For 6 crystals of space group Amm2 that contain silver we calculated the lattice parameter a and density with r2SCAN in GPAW, and the results are gathered in the table below.

```
crystal      a (Å)  density (g/cm³)
AgAu2Sn     4.6976            13.44
AgAu2Sb     4.6886            13.02
CuAg4AuSn2  4.6991            10.57
Zn3Ag5      4.6275             9.50
LiAg3Pd2H4  4.5865             8.07
Y2Mg3Ag5    6.1680             5.92
```

The lattice parameter a does not follow the density in any recognisable pattern across this set. The lattice parameter a ranges from 4.5865 Å for LiAg3Pd2H4 up to 6.1680 Å for Y2Mg3Ag5.